# Shear modulus, volume per atom and longitudinal speed of sound of crystals of space group Pmn2_1

For 10 crystals of space group Pmn2_1 I calculated the shear modulus, volume per atom and longitudinal speed of sound with SevenNet-l3i5, using SevenNet. The results are in the table.

| crystal | shear modulus (GPa) | volume per atom (Å³) | longitudinal speed of sound (km/s) |
|---|---|---|---|
| MnFeCo2P2 | 59.68 | 11.044 | 5.399 |
| ZrGeO4 | 93.24 | 11.522 | 7.687 |
| SrCaH4 | 24.25 | 13.417 | 5.250 |
| TiWO5 | 53.52 | 13.590 | 6.294 |
| PdPtGe2 | 24.76 | 16.814 | 3.734 |
| InCuAgSn | 6.39 | 21.015 | 2.904 |
| LuTaO4 | 21.89 | 21.316 | 4.983 |
| LaAlNiSb | 27.21 | 22.454 | 3.985 |
| SiGe2 | 35.42 | 22.481 | 5.324 |
| Mg2GaAgS4 | 18.71 | 22.633 | 4.986 |

There was a general tendency for a higher longitudinal speed of sound to go with a higher shear modulus. Mg2GaAgS4 and PdPtGe2 did not fit this. The longitudinal speed of sound of Mg2GaAgS4 was higher (4.986 km/s against 3.734 km/s), but its shear modulus was lower, 18.71 GPa against 24.76 GPa. For the 3 crystals that contain oxygen, the longitudinal speed of sound averaged 6.321 km/s, compared with 4.512 km/s for the remaining ones.